## Crystals of space group P3m1 that contain oxygen: mean nearest-neighbour distance and effective electron mass

We look at the mean nearest-neighbour distance and effective electron mass of 7 crystals of space group P3m1 that contain oxygen. The numbers are calculated, not measured. The method is PBEsol, and the program is VASP.

| crystal | mean nearest-neighbour distance (Å) | electron mass (mₑ) |
|---|---|---|
| GdInO3 | 2.230 | 0.27 |
| ScAgO2 | 2.008 | 0.42 |
| LaY2AlO6 | 2.178 | 0.58 |
| Hf2Ge3SnO9 | 2.000 | 0.65 |
| ZrSi3O8 | 1.642 | 0.70 |
| NaLiO2 | 1.893 | 0.75 |
| La2YScO6 | 2.271 | 1.27 |

The largest mean nearest-neighbour distance in the table is that of La2YScO6. The smallest is that of ZrSi3O8. There is no clear tendency linking the effective electron mass to the mean nearest-neighbour distance here.